Ionisation energy and band gap computed for a set of sheets that contain iodine

Below are calculated ionisation energy and band gap for 17 sheets that contain iodine. The method throughout is LDA, and the code is GPAW. We did not relax the structures again here. They come from an earlier relaxation with PBE+D3(BJ).

```
crystal,form,ionisation energy (eV),band gap (eV)
YBiI6,single layer,6.7,2.97
LiInI2Br2,single layer,6.7,1.60
MgI2,2 layers,6.6,3.64
YIO,2 layers,6.5,3.34
MgZnI4,2 layers,6.4,1.85
BiSbI6,2 layers,6.4,2.03
CdI2,"turned 180°, I over a deeper I",6.3,2.32
PbI2,single layer,6.3,2.50
SnPb3I8,single layer,6.2,2.09
CdPbI4,single layer,6.1,2.35
MgHgI4,single layer,6.1,1.92
MnPbI2Cl2,2 layers,6.0,1.49
Sb2SeSI2,2 layers,6.0,1.32
BiSbSe2I2,single layer,5.9,1.44
NbIBrO,2 layers,5.4,0.65
TeI,single layer,5.3,0.63
NbI2O,2 layers,5.3,0.60
```

Averaged over the 3 crystals that contain oxygen, the ionisation energy is 5.7 eV, compared with 6.2 eV for the remaining ones. The band gap and the ionisation energy mostly rise together here, with a few crystals out of step. For PbI2 and LiInI2Br2 the rule breaks down. The band gap is 2.50 eV for PbI2 and 1.60 eV for LiInI2Br2, while the ionisation energy is 6.3 eV for PbI2 and 6.7 eV for LiInI2Br2, so the ionisation energy of PbI2 is lower.